## Table of density of states near the Fermi level and work function for films with (110) faces

The table lists the density of states near the Fermi level and work function of 16 films with (110) faces. All values were calculated with r2SCAN+SOC in the unnamed code. Before these calculations, the structures were relaxed with another method. That method was r2SCAN.

| crystal | crystal structure | film | DOS within 0.2 eV of the Fermi level (states/eV per atom) | work function (eV) |
|---|---|---|---|---|
| Zr3AlIn2(110) | P4/mmm | 4.4 Å | 1.9 | 3.8 |
| V8Au(110) | I4/mmm | 6.3 Å | 1.5 | 4.7 |
| Nb8Au(110) | I4/mmm | 6.8 Å | 1.2 | 4.5 |
| Th3LaZn2(110) | Fmm2 | 7.3 Å | 1.1 | 3.1 |
| TaC(110) | zinc blende | 3.4 Å | 1.0 | 4.4 |
| Ta8Au(110) | I4/mmm | 13.6 Å | 1.0 | 4.8 |
| MgNbPt2(110) | P4/mmm | 8.1 Å | 0.7 | 4.5 |
| TaAl5Rh4(110) | P4/mmm | 6.2 Å | 0.6 | 4.7 |
| ThSi2(110) | I4_1/amd | 4.3 Å | 0.5 | 3.6 |
| Ag4TeSe5(110) | I4/m | 18.5 Å | 0.5 | 5.0 |
| ZrAg5(110) | P4/mmm | 6.2 Å | 0.5 | 4.1 |
| WP2(110) | C2/m | 8.7 Å | 0.4 | 5.0 |
| YPt2Ge2(110) | P4/nmm | 4.2 Å | 0.4 | 4.1 |
| Ag8Au(110) | I4/mmm | 12.2 Å | 0.3 | 4.2 |
| Y4HfN5(110) | I4/m | 5.3 Å | 0.3 | 2.3 |
| Li2GaAu(110) | F-43m | 4.4 Å | 0.2 | 3.2 |

Sorting these crystals by work function gives no clear pattern in the density of states near the Fermi level. The density of states near the Fermi level ranges from 0.2 states/eV per atom for Li2GaAu(110) to 1.9 states/eV per atom for Zr3AlIn2(110).